# A table of volume per atom and band gap for crystals of space group R32 that contain oxygen

This table covers 6 crystals of space group R32 that contain oxygen. For each, it gives the volume per atom and band gap, calculated with r2SCAN+D3(BJ) in the unnamed code.

```
crystal   volume per atom (Å³)  band gap (eV)
LaYAl2O6                10.444           5.06
ScGa3O6                 10.078           3.95
AlInO3                  10.456           3.31
YInO3                   13.599           3.30
GaInO3                  11.060           2.43
YTlO3                   14.472           1.54
```

The band gap largely runs against the volume per atom. Crystals with a larger volume per atom mostly show a smaller band gap. An exception is LaYAl2O6. Its volume per atom of 10.444 Å³ is larger than the 10.078 Å³ of ScGa3O6. Its band gap of 5.06 eV is larger than the 3.95 eV of ScGa3O6. The volume per atom ranges from 10.078 Å³ for ScGa3O6 to 14.472 Å³ for YTlO3. The 3 crystals that contain yttrium have a mean volume per atom of 12.838 Å³. The others have a mean of 10.531 Å³. LaYAl2O6 and AlInO3 have nearly the same volume per atom, 10.444 Å³ and 10.456 Å³. Their band gaps differ clearly: 5.06 eV and 3.31 eV.